Values of defect formation energy and gap between filled and empty levels were computed with PBEsol in VASP 6.6.1 for 13 point defects in crystals that contain titanium. They are listed below.

| crystal | crystal structure | defect | defect formation energy (eV) | gap between filled and empty levels (eV) |
|---|---|---|---|---|
| TiP2S6 | Fdd2 | P-on-S antisite (site 2 of 3), cell of 36 atoms | 2.1 | 0.4 |
| Ba2SrTi3O9 | P4mm | Ti vacancy (site 1 of 3), cell of 29 atoms | 15.2 | 0.0 |
| Mg2Ti3O8 | P6_3mc | Mg vacancy (6-fold site), cell of 25 atoms | 9.6 | 0.0 |
| Ba3Ti2SnO9 | Cmm2 | O vacancy (next to 1 Sn and 1 Ti), cell of 29 atoms | 4.2 | 1.7 |
| Hf3Ti3N4O6 | Cm | Ti-on-Hf antisite (site 2 of 3), cell of 48 atoms | 0.9 | 1.9 |
| BaTi2PbO6 | P4mm | Pb interstitial, cell of 31 atoms | 7.2 | 0.0 |
| Ba4Ti2PtO10 | Cmce | H interstitial, cell of 35 atoms | 0.7 | 0.6 |
| PbTiO3 | P4mm | Pb-on-Ti antisite, +2% biaxial strain in the (001) plane, cell of 40 atoms | 7.5 | 1.8 |
| SrTiO3 | cubic perovskite | Sr vacancy, cell of 39 atoms | 8.7 | 0.0 |
| Mg2TiSnO6 | R3 | Sn vacancy, cell of 39 atoms | 10.1 | 0.0 |
| ZrTiGe2O8 | Immm | Ti-on-Zr antisite, cell of 48 atoms | 0.6 | 1.3 |
| TiSnPb2O6 | P4mm | Pb vacancy, cell of 39 atoms | 4.4 | 0.3 |
| ZrHf2TiO8 | Cmmm | Ti-on-Hf antisite, cell of 24 atoms | 1.6 | 2.3 |

There is a tendency for the defect formation energy to be lower in crystals whose gap between filled and empty levels is larger. One exception is the Pb-on-Ti antisite in PbTiO3. Its gap between filled and empty levels is larger than that of the P-on-S antisite in TiP2S6 (1.8 eV against 0.4 eV), but its defect formation energy, 7.5 eV, is higher than that of the P-on-S antisite in TiP2S6, 2.1 eV.